None of the values below were measured. The mean nearest-neighbour distance and shear modulus of these 13 crystals of space group P-43m were calculated with r2SCAN in VASP.

| crystal | mean nearest-neighbour distance (Å) | shear modulus (GPa) |
|---|---|---|
| Ga3BN4 | 1.75 | 146.8 |
| B4AsP3 | 1.98 | 164.4 |
| Al4PN3 | 1.99 | 97.1 |
| B4As3P | 2.02 | 145.3 |
| Ga4PN3 | 2.04 | 91.8 |
| Mn3BeSe4 | 2.38 | 23.1 |
| Nb4Co4Si3Ge | 2.42 | 116.0 |
| Si3Ge4Sn | 2.45 | 54.2 |
| AlIn3P4 | 2.45 | 38.0 |
| Ga4SbAs3 | 2.49 | 43.3 |
| Ge7Sn | 2.50 | 46.8 |
| Cd4SeS3 | 2.57 | 16.6 |
| Cd3PbTe4 | 2.89 | 3.9 |

By and large, the larger the mean nearest-neighbour distance, the lower the shear modulus. Ge7Sn and Mn3BeSe4 go against this tendency. Ge7Sn has the larger mean nearest-neighbour distance (2.50 Å against 2.38 Å), yet its shear modulus is higher than that of Mn3BeSe4: 46.8 GPa compared with 23.1 GPa.